Calculated maximum atomic spin moment and gap between filled and empty levels of point defects in crystals that contain silicon

This table collects maximum atomic spin moment and gap between filled and empty levels for 10 point defects in crystals that contain silicon, each calculated with r2SCAN in VASP 6.6.1.

```
crystal	crystal structure	defect	max. spin moment of an atom (μB)	gap between filled and empty levels (eV)
HfSiC2	R3m	Sb-doped, +2.25% biaxial strain in the (0001) plane, cell of 28 atoms	0.058	0.09
ZnSiO3	R32	Zn vacancy, cell of 39 atoms	0.230	0.00
Si5GeN8	Pm	Si-on-N antisite (site 8 of 8), cell of 28 atoms	0.258	0.95
SiGe5N8	I-4	N vacancy (next to 3 Ge), cell of 27 atoms	0.263	0.45
In2Si2O7	C2/m	As-doped, cell of 44 atoms	0.372	1.25
Si2GeN4	P1	Si vacancy (site 8 of 8), cell of 27 atoms	0.676	0.71
MgSiP2O8	Amm2	P vacancy (site 1 of 2), cell of 23 atoms	0.796	0.00
Si7Ge	P-4m2	Co-doped, cell of 32 atoms	0.950	0.00
RuSi	P2_13	Co-doped, cell of 32 atoms	1.178	0.00
Si	diamond	Cr-doped, cell of 54 atoms	2.720	0.31
```

Maximum atomic spin moment does not follow gap between filled and empty levels in any clear way here. Averaged over the 3 crystals that contain nitrogen, the gap between filled and empty levels is 0.70 eV. The remaining crystals average 0.24 eV.